**Calculated ionisation energy, electron affinity and band gap for films with (111) faces**

The table lists the ionisation energy, electron affinity and band gap of 10 films with (111) faces, calculated with PBEsol in Quantum ESPRESSO.

```json
[
  {"crystal": "CdF2(111)", "crystal structure": "fluorite", "film": "12.5 Å", "ionisation energy (eV)": 8.3, "electron affinity (eV)": 5.180, "band gap (eV)": 3.071},
  {"crystal": "SrF2(111)", "crystal structure": "fluorite", "film": "10.0 Å", "ionisation energy (eV)": 7.7, "electron affinity (eV)": 1.274, "band gap (eV)": 6.468},
  {"crystal": "CaCl2(111)", "crystal structure": "fluorite", "film": "7.6 Å", "ionisation energy (eV)": 7.3, "electron affinity (eV)": 2.108, "band gap (eV)": 5.228},
  {"crystal": "Cs2SnI6(111)", "crystal structure": "Fm-3m", "film": "6.7 Å", "ionisation energy (eV)": 5.7, "electron affinity (eV)": 5.137, "band gap (eV)": 0.560},
  {"crystal": "Cs2ZrI6(111)", "crystal structure": "Fm-3m", "film": "13.3 Å", "ionisation energy (eV)": 5.6, "electron affinity (eV)": 3.795, "band gap (eV)": 1.801},
  {"crystal": "Si3Br(111)", "crystal structure": "–", "film": "10 Å, H-capped, Br at the surface", "ionisation energy (eV)": 5.3, "electron affinity (eV)": 4.586, "band gap (eV)": 0.759},
  {"crystal": "MoO2(111)", "crystal structure": "–", "film": "8 Å, O at the surface", "ionisation energy (eV)": 4.7, "electron affinity (eV)": 4.519, "band gap (eV)": 0.156},
  {"crystal": "Ge(111)", "crystal structure": "diamond", "film": "13.1 Å, H-capped", "ionisation energy (eV)": 4.4, "electron affinity (eV)": 4.085, "band gap (eV)": 0.312},
  {"crystal": "C(111)", "crystal structure": "diamond", "film": "12.3 Å, H-capped", "ionisation energy (eV)": 3.5, "electron affinity (eV)": 0.803, "band gap (eV)": 2.746},
  {"crystal": "Mg2Sn(111)", "crystal structure": "antifluorite", "film": "15.6 Å", "ionisation energy (eV)": 3.4, "electron affinity (eV)": 3.170, "band gap (eV)": 0.191}
]
```

At 8.3 eV, the ionisation energy of CdF2(111) is the highest in the table. That of Mg2Sn(111), at 3.4 eV, is the lowest. Crystals with a larger band gap tend to have a higher ionisation energy, though not in every case. Compared with Cs2SnI6(111), C(111) has the larger band gap (2.746 eV against 0.560 eV) and still the lower ionisation energy (3.5 eV against 5.7 eV).